Calculated electron affinity and ionisation energy of films with (11-20) faces

The electron affinity and ionisation energy of 8 films with (11-20) faces were calculated with LDA. The program was CP2K. The results are in the table. The crystal structures were relaxed beforehand with PBEsol.

```
crystal          crystal structure    film  electron affinity (eV)  ionisation energy (eV)
AlGa2As3(11-20)               P3m1  10.1 Å                    4.39                   5.110
Y2ScAlO6(11-20)              P-6m2   7.0 Å                    2.30                   5.444
ZnS(11-20)                     R3m   7.6 Å                    3.64                   6.188
Al4InSb5(11-20)                R3m   6.6 Å                    4.99                   5.018
Ca2SbCl(11-20)                P3m1   6.9 Å                    3.14                   4.010
CoAgO2(11-20)                 R-3m   5.7 Å                    4.77                   4.807
SiPbC2(11-20)                 P3m1   5.1 Å                    4.56                   4.699
MgCd2AsP(11-20)               P3m1   6.3 Å                    5.05                   5.093
```

There is no clear connection between the ionisation energy and the electron affinity in these data. Of all the crystals, MgCd2AsP(11-20) has the largest electron affinity. It is 5.05 eV. At the other end stands Y2ScAlO6(11-20), with 2.30 eV.